This section looks at 8 point defects in crystals that contain barium. For each of them, the change in volume per atom and density of states near the Fermi level were calculated with PBE, using GPAW.

```
crystal	crystal structure	defect	change in volume (%)	DOS within 0.4 eV of the Fermi level (states/eV per atom)
Ba2TiNbO6	P4/mmm	16.7% Cl	21.190	0.337
BaZrAl4Ge4	P2/m	25% In	4.702	0.427
BaAl2P2	P6_3/mmc	25% Ge	3.178	0.291
BaTiGe	P4/nmm	25% In, −1.6% biaxial strain in the (001) plane	0.920	1.329
BaCuP	P6_3/mmc	12.5% Zn	0.596	0.265
BaNaP6	Cm	Hf-doped, cell of 32 atoms	0.197	0.170
BaTi2As2O	P4/mmm	Na-doped, cell of 24 atoms	-1.375	0.590
Ba3N	P6_3/mcm	Hf-doped, cell of 24 atoms	-4.047	0.979
```

The density of states near the Fermi level ranges from 0.170 states/eV per atom for Hf-doped BaNaP6 up to 1.329 states/eV per atom for BaTiGe with 25% In. The density of states near the Fermi level and the change in volume per atom do not seem to be related in any clear way for these crystals. A mean density of states near the Fermi level of 0.242 states/eV per atom is found for the 3 crystals that contain phosphorus, while the other crystals have a mean of 0.732 states/eV per atom.